This entry collects the transverse speed of sound, mean nearest-neighbour distance and bulk modulus of 13 crystals of space group Pm-3m. The values are results of PET-OMat-S calculations performed with UPET.

```
crystal    transverse speed of sound (km/s)  mean nearest-neighbour distance (Å)  bulk modulus (GPa)
Re3SnC                                  2.1                               2.2521               275.8
Cd4TeS3                                 2.2                               2.8470                61.0
K8SeS3                                  2.1                               3.2550                16.5
NbSi3N4                                 3.6                               2.1683               171.1
Mn4N                                    4.1                               2.0287               193.3
Sc3TiN4                                 6.0                               2.2215               204.1
Sc3SnN                                  3.7                               2.4170               103.1
ZnIn3Se3S                               1.9                               2.8689                50.0
Hg3PbTe4                                1.3                               3.1372                41.7
Pb4SeS3                                 1.8                               3.0319                48.4
S                                       2.8                               2.5829                90.2
La4Bi3Sb                                1.8                               3.3173                47.0
Ru3GaC                                  3.7                               2.1759               241.4
```

Crystals with a larger mean nearest-neighbour distance tend, on the whole, to have a lower bulk modulus. The tendency does not hold for Re3SnC and NbSi3N4. With a mean nearest-neighbour distance of 2.2521 Å, Re3SnC lies above NbSi3N4 at 2.1683 Å, yet the bulk modulus of Re3SnC is higher, with 275.8 GPa against 171.1 GPa. The largest mean nearest-neighbour distance in the table belongs to La4Bi3Sb (3.3173 Å). The smallest is that of Mn4N (2.0287 Å).